**Crystals that contain sulfur and their calculated band gap and volume per atom**

The table gives the band gap and volume per atom calculated for 8 crystals that contain sulfur. The calculations were performed with GPAW at the LDA level. No calculation is involved in the mean atomic mass, which is fixed by the formula of each compound. Band gaps calculated with LDA are usually smaller than measured ones.

```
crystal	band gap (eV)	volume per atom (Å³)	mean atomic mass (u)
GaCu2BS4 (I-42m)	0.652	15.601	42
Mo2SeS3 (P-3m1)	0.495	17.517	61
Al2TeS (P4/mmm)	0.000	20.531	53
GaTlCu2S4 (I-42m)	0.000	19.433	66
WMoS4 (Pmn2_1)	0.000	17.131	68
Sn2SeS (R-3m)	0.000	24.232	87
GaGeBiS4 (I-4m2)	0.000	20.610	69
Zr2HfS6 (P-3m1)	0.000	17.857	61
```

The volume per atom ranges from 15.601 Å³ for GaCu2BS4 to 24.232 Å³ for Sn2SeS. A tendency for the volume per atom to be smaller in crystals whose band gap is larger can be seen in the table. A deviation is observed for Mo2SeS3 compared with WMoS4. Its band gap is larger (0.495 eV against 0.000 eV), but its volume per atom (17.517 Å³) is larger than that of WMoS4 (17.131 Å³).